**Calculated density, volume per atom and band gap for crystals that contain cadmium**

I calculated the density, volume per atom and band gap of 7 crystals that contain cadmium with rSCAN, using GPAW 26.7.0, and the table lists the results.

```
crystal             structure  density (g/cm³)  volume per atom (Å³)  band gap (eV)
CdPd                CsCl type             10.7                16.965           0.00
ZnCdO2                   P3m1              6.3                13.838           0.40
Cd2TeSe                 P-4m2              5.6                31.787           0.88
ZnCdTe2                  P3m1              5.7                31.641           1.21
MgZn2Cd3Te6              P3m1              5.3                32.573           1.35
CdF2                 fluorite              6.4                12.944           3.76
RbCdF3       cubic perovskite              5.0                17.053           3.87
```

- No crystal here exceeds the volume per atom of MgZn2Cd3Te6, which is 32.573 Å³, and none falls below that of CdF2, which is 12.944 Å³.
- On the whole, the density is lower where the volume per atom is larger.
- The density of Cd2TeSe is higher than that of RbCdF3 (5.6 g/cm³ against 5.0 g/cm³), even though Cd2TeSe has the larger volume per atom (31.787 Å³ against 17.053 Å³).
- Cd2TeSe has more volume per atom than RbCdF3 and is still denser. The reason is the mean atomic mass, 107.8 u for Cd2TeSe against 51.0 u for RbCdF3.
- Compare CdPd and RbCdF3: similar volume per atom, 16.965 Å³ and 17.053 Å³, but distinctly different density, 10.7 g/cm³ and 5.0 g/cm³.
- Averaged over the 3 crystals that contain tellurium, the volume per atom comes to 32.000 Å³, against 15.200 Å³ for the rest.